Values of Debye temperature and band gap are given for 6 crystals that contain lead. All were obtained from PBEsol calculations performed with the unnamed code.

```json
[
  {"crystal": "Li2PbF6", "structure": "P321", "elastic Debye temperature (K)": 258.8, "band gap (eV)": 3.41},
  {"crystal": "Ti2SnPbO6", "structure": "I4mm", "elastic Debye temperature (K)": 347.1, "band gap (eV)": 1.11},
  {"crystal": "PbS", "structure": "rock salt", "elastic Debye temperature (K)": 232.2, "band gap (eV)": 0.19},
  {"crystal": "PbSe", "structure": "rock salt", "elastic Debye temperature (K)": 206.5, "band gap (eV)": 0.17},
  {"crystal": "Pb2SeS", "structure": "P4/nmm", "elastic Debye temperature (K)": 216.8, "band gap (eV)": 0.15},
  {"crystal": "SiGe2Pb3", "structure": "P3m1", "elastic Debye temperature (K)": 184.0, "band gap (eV)": 0.00}
]
```

- The Debye temperature is highest for Ti2SnPbO6, at 347.1 K, and lowest for SiGe2Pb3, at 184.0 K.
- The table shows a tendency for the band gap to rise with the Debye temperature.
- Ti2SnPbO6 departs from this tendency: its Debye temperature is higher than that of Li2PbF6 (347.1 K against 258.8 K), yet its band gap is smaller (1.11 eV against 3.41 eV).

Compared with measurement, the band gaps from PBEsol are typically too small.